Computed Debye temperature, electronic permittivity, effective electron mass and bulk modulus of crystals that contain lutetium

This table collects calculated Debye temperature, electronic permittivity, effective electron mass and bulk modulus for 10 crystals that contain lutetium. The method throughout is PBE, and the program is VASP 6.6.1.

```
crystal,structure,elastic Debye temperature (K),electronic relative permittivity,electron mass (mₑ),bulk modulus (GPa)
LaLuSO2,P3m1,199.80,4.169,0.53,39
CaLu2S4,spinel,206.90,4.987,0.50,61
Lu2O3,P-3m1,294.60,4.296,0.39,156
LuY2ScO6,R3,474.66,4.266,0.66,147
LuGaO3,R3c,405.36,4.496,0.35,137
LuAlGa2O6,R3,511.66,4.197,0.30,174
LuGaIn2O6,P-6m2,389.44,4.638,0.21,152
LuScAl2O6,P-3m1,619.25,3.978,0.41,187
LuAl2BiO6,R3,496.93,5.153,0.46,144
LuYO3,R3c,422.62,4.086,0.44,146
```

The Debye temperature and the bulk modulus tend to go together here. Where the Debye temperature is higher, the bulk modulus is mostly higher as well. LuAl2BiO6 and Lu2O3 show an exception. The Debye temperature is higher for LuAl2BiO6 (496.93 K, against 294.60 K for Lu2O3), yet the bulk modulus of LuAl2BiO6 is lower: 144 GPa against 156 GPa.

It should be kept in mind that not every crystal listed here is known to be makeable. Some have so far been studied only in calculations.